# Table of surface energy and mean nearest-neighbour distance for films that contain gold

This table covers 15 films that contain gold. Their surface energy and mean nearest-neighbour distance were obtained from calculations with PET-MAD-S 1.6 in UPET 0.3.1.

```
crystal	crystal structure	film	surface energy (J/m²)	mean nearest-neighbour distance (Å)
ScInAu2(110)	Heusler	9.5 Å	1.0	2.8813
InAu3(100)	Pmmn	9.4 Å	0.7	2.9427
AgAu(11-20)	R-3m	7.2 Å	1.1	2.8269
Zr2Hf2CuAu(100)	C2/m	5.6 Å	2.6	2.8110
AuPdSn6Bi2(001)	P2	17.6 Å	0.4	2.8257
Na2Au(100)	I4/mcm	11.1 Å	0.4	2.9080
AuPdSn8(010)	C222	11.6 Å	0.4	2.7845
TlAuSe2(100)	I-4m2	3.7 Å	0.2	2.5799
YAuPb(110)	half-Heusler	7.1 Å	1.1	2.9126
MgAu(110)	CsCl type	9.3 Å	1.0	2.7926
Ag3Au(0001)	P6_3/mmc	4.7 Å	0.9	2.9000
CuAu2Pt3(100)	C2/m	4.3 Å	1.7	2.6190
Al2CuAu(001)	P2_1/m	6.3 Å	1.4	2.4646
ZrAu2(110)	I4/mmm	7.5 Å	1.4	2.8769
AuPdSn2(11-20)	P-3m1	6.3 Å	0.9	2.7084
```

Knowing the mean nearest-neighbour distance of one of these crystals gives little indication of its surface energy. The surface energy ranges from 0.2 J/m² for TlAuSe2(100) to 2.6 J/m² for Zr2Hf2CuAu(100).